# Calculated maximum atomic spin moment and Fermi velocity of crystals that contain manganese

Calculations with PBEsol in FLEUR provide the maximum atomic spin moment and Fermi velocity of the 9 crystals that contain manganese gathered in the table below. All structures had first been relaxed with PBE, and the present calculations were carried out on these relaxed structures.

```
crystal	max. spin moment of an atom (μB)	mean Fermi velocity (×10⁵ m/s)
MnMoP2 (P-3m1)	1.65	3.792
MnCu (R-3m)	2.54	3.164
Mn2FeCo (F-43m)	2.58	1.744
VMnAs2 (P-3m1)	2.76	2.595
MnFePt2 (I-4m2)	3.47	2.995
MnNiSb (half-Heusler)	3.65	7.831
MnPtTe2 (P-3m1)	3.78	5.538
MnZnPd2 (Pmmm)	3.91	6.298
Mn2TeSe (R3m)	4.37	1.725
```

The Fermi velocity and the maximum atomic spin moment of these crystals do not appear to be related in any clear way. Mn2FeCo, with a Fermi velocity of 1.744 ×10⁵ m/s, and Mn2TeSe, with 1.725 ×10⁵ m/s, are hardly to be told apart by this measure, but their maximum atomic spin moments, 2.58 μB and 4.37 μB, are clearly different. The highest Fermi velocity in the table belongs to MnNiSb and the lowest to Mn2TeSe, the two values being 7.831 ×10⁵ m/s and 1.725 ×10⁵ m/s.